### Computed density of states near the Fermi level, elastic constant C44 and Fermi velocity in crystals that contain gallium

Here you find 6 crystals that contain gallium with their density of states near the Fermi level, elastic constant C44 and Fermi velocity, all calculated with LDA using GPAW 26.7.0.

| crystal | structure | DOS within 0.2 eV of the Fermi level (states/eV per atom) | C44 (GPa) | mean Fermi velocity (×10⁵ m/s) |
|---|---|---|---|---|
| GaRu | CsCl type | 0.840 | 127.54 | 5.11 |
| ScGaAg2 | Heusler | 0.354 | 57.15 | 6.49 |
| Li2GaAu | F-43m | 0.288 | 63.00 | 10.62 |
| GaAg | CsCl type | 0.353 | 2.16 | 11.40 |
| GaTe | rock salt | 0.383 | 17.79 | 11.85 |
| ZnGaAu | half-Heusler | 0.324 | 16.40 | 12.36 |

Of all entries, GaRu has the highest elastic constant C44, at 127.54 GPa, and GaAg the lowest, at 2.16 GPa. I see a tendency for elastic constant C44 and Fermi velocity to move in opposite directions, with some exceptions. Not every pair fits. The Fermi velocity of Li2GaAu is higher than that of ScGaAg2 (10.62 ×10⁵ m/s against 6.49 ×10⁵ m/s), although the elastic constant C44 of Li2GaAu is higher (63.00 GPa against 57.15 GPa).